For 9 cadmium-doped crystals that contain sulfur, the table reports the change in volume per atom, substitution energy and distance to the site's neighbours, computed at the r2SCAN level in the unnamed code.

```
crystal    crystal structure                                                              defect  change in volume (%)  substitution energy (eV)  mean distance to neighbours (Å)
Cu2ZnSnS4             Pmn2_1                                          Cd-doped, cell of 32 atoms                 1.748                     0.410                             2.52
Cu2AgPS4               I-42m                                          Cd-doped, cell of 32 atoms                 3.338                     1.130                             2.53
ZnCu2SiS4             Pmn2_1                                          Cd-doped, cell of 32 atoms                 1.686                     0.371                             2.52
Ga2S3                   P6_1                                          Cd-doped, cell of 30 atoms                 1.817                     1.224                             2.53
ScTlS2              P6_3/mmc  Cd-doped, +1% biaxial strain in the (0001) plane, cell of 32 atoms                −0.666                     5.000                             2.68
NaLuS2                  R-3m                                          Cd-doped, cell of 28 atoms                −0.314                     3.026                             2.85
MgHgS2                    Cm                                          Cd-doped, cell of 32 atoms                 0.752                     1.685                             2.54
Cu2GeS3                 Imm2                                          Cd-doped, cell of 30 atoms                 3.208                     0.045                             2.52
LiAuS                   Fddd                                          Cd-doped, cell of 24 atoms                 3.256                     2.794                             2.77
```

- Of the crystals listed, Cd-doped ScTlS2 has the highest substitution energy (5.000 eV) and Cd-doped Cu2GeS3 the lowest (0.045 eV).
- The distance to the site's neighbours and the substitution energy broadly increase together: where the distance to the site's neighbours is larger, the substitution energy is usually higher.
- The tendency does not hold for Cd-doped NaLuS2 and Cd-doped ScTlS2. Although the distance to the site's neighbours of Cd-doped NaLuS2 is larger (2.85 Å compared with 2.68 Å), its substitution energy, 3.026 eV, is lower than that of Cd-doped ScTlS2, 5.000 eV.
- The 4 crystals that contain copper have a mean substitution energy of 0.489 eV, compared with 2.746 eV for the others.

Only neutral defects are included, and the energies assume that atoms are exchanged with the pure elements.